Computed effective electron mass, mean nearest-neighbour distance and effective hole mass for selected crystals of three elements

Using Quantum ESPRESSO with revPBE+D3(BJ), the effective electron mass, mean nearest-neighbour distance and effective hole mass were calculated for each of 9 crystals of three elements, and the table records the results.

| crystal | electron mass (mₑ) | mean nearest-neighbour distance (Å) | hole mass (mₑ) |
|---|---|---|---|
| Rb3Ca2Cl7 (I4/mmm) | 0.5 | 2.865 | 2.4 |
| K3Ca2Cl7 (I4/mmm) | 0.5 | 2.816 | 2.3 |
| Ca4S3O (Pm-3m) | 0.4 | 2.731 | 0.8 |
| Ca4SO3 (Pm-3m) | 0.5 | 2.528 | 0.8 |
| BeHgS2 (R3m) | 0.2 | 2.171 | 0.4 |
| MgZnO2 (R-3m) | 0.3 | 2.113 | 1.2 |
| GaB3P4 (P-43m) | 0.2 | 2.023 | 0.2 |
| InAlN2 (R3m) | 0.1 | 1.946 | 0.4 |
| SiGeO4 (Cmmm) | 0.3 | 1.810 | 1.3 |

As a rule, though not without exceptions, the crystals with the larger mean nearest-neighbour distance were also those with the larger effective electron mass. This did not hold for BeHgS2 and SiGeO4. Although the mean nearest-neighbour distance was larger for BeHgS2 (2.171 Å) than for SiGeO4 (1.810 Å), the effective electron mass of BeHgS2 (0.2 mₑ) was smaller than that of SiGeO4 (0.3 mₑ). At one end of the range stood Rb3Ca2Cl7, with a mean nearest-neighbour distance of 2.865 Å, the largest mean nearest-neighbour distance in the table. At the other end stood SiGeO4, with 1.810 Å.